**Table of effective hole mass and band gap for crystals that contain sodium**

The calculations used PBE as implemented in Quantum ESPRESSO. They were carried out for 9 crystals that contain sodium. The table gives the resulting effective hole mass and band gap. The mean atomic mass is not a result of the calculations. It follows from the formula.

```
crystal        structure  mean atomic mass (u)  hole mass (mₑ)  band gap (eV)
NaInSe2             R-3m                  73.9            0.62          0.969
NaLiTa2O4          P-3m1                  57.0            0.68          1.629
Ba4NaSb3O         I4/mcm                 106.0            0.70          0.628
NaCuHgI4            P222                 113.5            0.96          0.824
Na3LiI4            P-43m                  72.9            1.38          3.831
Na2Li2SeS3          P3m1                  29.4            1.42          0.859
Na2AlInSi4O12         C2                  24.6            2.76          4.226
KNaTa2O6              R3                  52.0            4.10          4.513
Na4WMoO8           F-43m                  35.7            4.68          4.454
```

In most pairs of crystals, the one with the larger effective hole mass also has the larger band gap. Ba4NaSb3O does not fit this pattern when set beside NaInSe2. Its effective hole mass is larger, 0.70 mₑ against 0.62 mₑ. Its band gap is smaller, 0.628 eV against 0.969 eV.

A further exception involves NaCuHgI4 and NaLiTa2O4. The effective hole mass is 0.96 mₑ for NaCuHgI4 and 0.68 mₑ for NaLiTa2O4. So NaCuHgI4 has the larger effective hole mass. Its band gap of 0.824 eV is nevertheless smaller than the 1.629 eV of NaLiTa2O4. The largest effective hole mass in the table belongs to Na4WMoO8, with 4.68 mₑ. The smallest belongs to NaInSe2, with 0.62 mₑ. Split the table into the 5 crystals that contain oxygen and the others. The mean effective hole mass is 2.58 mₑ in the first group. It is 1.09 mₑ in the second. Band gaps calculated with PBE are usually smaller than measured ones.